A table of volume per atom, band gap and formation energy for crystals of space group P-43m

The volume per atom, band gap and formation energy of 9 crystals of space group P-43m were calculated with PBE in Quantum ESPRESSO 7.5, and the results are collected in the following table. Note that the column for the mean atomic mass comes from the formula alone and not from the calculations.

<table>
<tr><th>crystal</th><th>mean atomic mass (u)</th><th>volume per atom (Å³)</th><th>band gap (eV)</th><th>formation energy (eV/atom)</th></tr>
<tr><td>Ga3InSb4</td><td>101.38</td><td>31.55</td><td>0.00</td><td>-0.142</td></tr>
<tr><td>Al4AsN3</td><td>28.11</td><td>13.35</td><td>0.00</td><td>-0.779</td></tr>
<tr><td>Ga3InAs4</td><td>77.96</td><td>25.15</td><td>0.00</td><td>-0.306</td></tr>
<tr><td>KSrIn3P4</td><td>66.12</td><td>30.56</td><td>0.32</td><td>-0.127</td></tr>
<tr><td>Si5Ge3</td><td>44.79</td><td>21.55</td><td>0.53</td><td>0.022</td></tr>
<tr><td>Cd4Se3S</td><td>89.83</td><td>28.87</td><td>0.57</td><td>-0.621</td></tr>
<tr><td>Cd4SeS3</td><td>78.10</td><td>27.02</td><td>0.83</td><td>-0.633</td></tr>
<tr><td>Zn4Te3Se</td><td>90.41</td><td>27.92</td><td>0.95</td><td>-0.504</td></tr>
<tr><td>Al3InP4</td><td>39.96</td><td>22.12</td><td>1.79</td><td>-0.523</td></tr>
</table>

The volume per atom is largest for Ga3InSb4, at 31.55 Å³, and smallest for Al4AsN3, at 13.35 Å³. As a rule, though not without exceptions, a larger volume per atom goes together with a higher mean atomic mass in this table. A case that runs against it is KSrIn3P4, whose volume per atom of 30.56 Å³ exceeds the 27.02 Å³ of Cd4SeS3, while its mean atomic mass of 66.12 u is lower than the value for Cd4SeS3, 78.10 u. Band gaps calculated with PBE are usually smaller than measured ones.